Crystals of three elements and their net spin moments per atom

So far, 8 crystals of three elements have been calculated with WC in FLEUR MaX-R8.1, and their net spin moments per atom are listed in the table. As input, the calculations used structures previously relaxed with LDA. Unlike the other columns, the mean atomic mass comes from the formula and not from the calculations.

| crystal | mean atomic mass (u) | net moment per atom (μB) |
|---|---|---|
| Fe2Co9Pt (P4/mmm) | 69.76 | 1.57 |
| LaGdO3 (P3m1) | 68.83 | 1.40 |
| GdScO3 (P3m1) | 50.04 | 1.40 |
| MnPdGe (P-62m) | 78.00 | 1.09 |
| MnPdSi (P-62m) | 63.15 | 1.01 |
| Co4CuAg3 (P-6m2) | 77.86 | 0.82 |
| Co2CuAg (Pmm2) | 72.32 | 0.81 |
| MnAlFe2 (Heusler) | 48.40 | 0.00 |

As far as this table goes, knowing the net spin moment per atom says little about the mean atomic mass. Ranked by net spin moment per atom, Fe2Co9Pt stands at the top with 1.57 μB and MnAlFe2 at the bottom with 0.00 μB.